For 10 crystals of two elements, the maximum zone-centre phonon frequency without LO shift and Poisson's ratio were calculated with r2SCAN using the unnamed plane-wave code, and the results are given below.

```
crystal    structure  max. phonon at Γ, no LO shift (cm⁻¹)  Poisson's ratio
LaP        rock salt                                   158             0.24
NaIn2       P6_3/mmc                                   159             0.28
ScAg       CsCl type                                   164             0.33
NiRu3          P-6m2                                   274             0.28
Si3Sn5         P-43m                                   333             0.24
TaNb2    cubic Laves                                   352             0.36
Si7Ge           Pmm2                                   510             0.21
TiO2        I4_1/amd                                   631             0.36
GeC      zinc blende                                   672             0.17
Si3N4          I-43d                                   943             0.25
```

Splitting the table gives a mean Poisson's ratio of 0.23 for the 3 crystals that contain silicon and 0.29 for all others. No clear connection between the Poisson's ratio and the maximum zone-centre phonon frequency without LO shift appears in these data.